This table covers 17 films with (11-20) faces. The mean nearest-neighbour distance and surface energy shown for each were calculated with MACE-MPA-0+D3(BJ), with MACE 0.3.16 as the code.

```
crystal           crystal structure    film  mean nearest-neighbour distance (Å)  surface energy (J/m²)
Gd2SeO2(11-20)                P-3m1   7.7 Å                                 2.35                    1.4
SrCeO3(11-20)                  P3m1   3.9 Å                                 2.16                    1.0
In4AsP3(11-20)                  R3m   6.3 Å                                 2.54                    0.7
ZnCdO2(11-20)                  P3m1   5.2 Å                                 1.99                    0.9
MgBeO2(11-20)                  P3m1   6.1 Å                                 1.65                    1.0
LiNbO3(11-20)                   R3c   5.1 Å                                 1.88                    1.2
HfTiSi2C4(11-20)               P3m1   4.9 Å                                 1.84                    1.8
Sc6TeO12(11-20)                 R-3   9.2 Å                                 1.98                    1.6
GaBP2(11-20)                    R3m   7.0 Å                                 2.03                    0.8
MgCdSe2(11-20)                  R3m   8.5 Å                                 2.55                    0.5
CsNiCl3(11-20)             P6_3/mmc  10.6 Å                                 2.60                    0.3
ZnGeN2(11-20)                   R3m   9.5 Å                                 1.86                    1.4
Mg3Se2S(11-20)                 P3m1   8.3 Å                                 2.46                    0.7
MgCdTe2(11-20)                 P3m1   7.0 Å                                 2.77                    0.4
Mg3Bi2(11-20)                 P-3m1   9.3 Å                                 2.93                    0.6
ScAlN2(11-20)                  R-3m   9.2 Å                                 2.00                    3.1
In2AsP(11-20)                   R3m   8.6 Å                                 2.56                    0.7
```

Broadly speaking, the crystals whose mean nearest-neighbour distance is larger are the ones whose surface energy is lower. One exception is ScAlN2(11-20) compared with MgBeO2(11-20): ScAlN2(11-20) has the larger mean nearest-neighbour distance of the two (2.00 Å against 1.65 Å), yet its surface energy is higher (3.1 J/m² against 1.0 J/m²). Looking at the mean nearest-neighbour distance, Mg3Bi2(11-20) comes out on top with 2.93 Å, and MgBeO2(11-20) comes last with 1.65 Å. The mean nearest-neighbour distance barely differs between Sc6TeO12(11-20) (1.98 Å) and ScAlN2(11-20) (2.00 Å), yet the surface energy is 1.6 J/m² for the first and 3.1 J/m² for the second.